Calculations with SevenNet-l3i5 in SevenNet give the change in volume per atom, distance to the site's neighbours and substitution energy of 15 point defects in crystals that contain iron, collected in the table below.

```
crystal     crystal structure                      defect  change in volume (%)  mean distance to neighbours (Å)  substitution energy (eV)
Li2FeCoP2               P-4m2  Na-doped, cell of 24 atoms                  2.91                           2.8311                       0.7
Al2Fe6C                P4/mmm  Mo-doped, cell of 36 atoms                  1.82                           2.0274                       1.1
VFeB2                    Amm2  Al-doped, cell of 28 atoms                  1.40                           2.2632                       0.6
HfFe2             cubic Laves  Mo-doped, cell of 24 atoms                  1.40                           2.5117                       0.6
FeCo3B4                    Pm  Cu-doped, cell of 32 atoms                  0.84                           2.1868                       1.5
MnAlFe2               Heusler  Cu-doped, cell of 32 atoms                  0.80                           2.5155                       1.0
NaFeAs                 P4/nmm  Cd-doped, cell of 24 atoms                  0.54                           2.9617                       0.7
FeCo3Ni3Pt              P-4m2  Mn-doped, cell of 32 atoms                  0.34                           2.5901                      −0.2
Fe2CoNi5                 Pmmm  Al-doped, cell of 32 atoms                  0.25                           2.5219                      −1.4
FeCo2Ge               Heusler  Al-doped, cell of 32 atoms                 −0.09                           2.4781                      −0.7
Fe                        bcc  Ti-doped, cell of 32 atoms                 −0.30                           2.5186                      −0.9
ScFe2             cubic Laves  Ta-doped, cell of 24 atoms                 −0.48                           2.8868                       0.2
LiFeP                  P4/nmm   S-doped, cell of 24 atoms                 −0.59                           2.1859                      −0.1
CaFe2As2               I4/mmm   P-doped, cell of 25 atoms                 −1.25                           2.2018                      −0.9
FeCo                CsCl type  Be-doped, cell of 32 atoms                 −4.09                           2.2140                      −1.2
```

By and large, the larger the change in volume per atom, the higher the substitution energy. Not every pair fits. With a change in volume per atom of 0.25 %, Al-doped Fe2CoNi5 is ahead of S-doped LiFeP at −0.59 %, but its substitution energy of −1.4 eV is lower than the −0.1 eV of S-doped LiFeP.

In these figures, the defects carry no charge, and atoms are exchanged with the pure elements.